# Data for crystals that contain hydrogen: mean nearest-neighbour distance and extinction coefficient at 193 nm

I used VASP with HSE06 to calculate the mean nearest-neighbour distance and extinction coefficient at 193 nm of 7 crystals that contain hydrogen. The table collects the results.

```
crystal     structure  mean nearest-neighbour distance (Å)  extinction coefficient at 193 nm
CaH2         fluorite                               2.3495                               1.0
Ca4H7F          P-43m                               2.3513                               1.1
CaHF           P4_222                               2.3605                               0.3
CaHF     half-Heusler                               2.3616                               0.0
CaHF            P-43m                               2.3616                               0.5
CaHF           P4/nmm                               2.3627                               0.4
Ca4H3F5         P-43m                               2.3638                               0.0
```

The mean nearest-neighbour distance and the extinction coefficient at 193 nm tend to move in opposite directions, with some exceptions. I note CaHF (P-43m) and CaHF (P4_222) as one departure from the rule. The mean nearest-neighbour distance of CaHF (P-43m) (2.3616 Å) is larger than that of CaHF (P4_222) (2.3605 Å), and still its extinction coefficient at 193 nm, 0.5, is higher than 0.3.